Here we summarize HSE06 calculations in the unnamed code of the band gaps for 9 crystals that contain selenium. Before these calculations, all structures had been relaxed with r2SCAN+D3(BJ). The mean atomic mass is not a result of the calculations. It follows directly from the formula.

```
crystal             mean atomic mass (u)  band gap (eV)
GaInTeSe (P-6m2)                    97.8           1.04
ZrHf2Te2Se2S2 (C2)                 102.8           0.80
WTeSe (R3m)                        130.1           1.30
GaHgSeS (P-6m2)                     95.3           0.71
Zr3Te2Se2S2 (C2)                    83.4           0.68
MoTeSe (R3m)                       100.8           1.15
HfSn2Se2S4 (P3m1)                   78.0           1.38
HfSeS (P2/m)                        96.5           1.28
Zr2HfTe2Se2S2 (C2)                  93.1           0.74
```

Of all the crystals listed, HfSn2Se2S4 has the largest band gap (1.38 eV) and Zr3Te2Se2S2 the smallest (0.68 eV). Across the table, the band gap does not follow the mean atomic mass in any obvious way. Taking only the 3 crystals that contain zirconium, the mean band gap is 0.74 eV. The remaining crystals average 1.14 eV.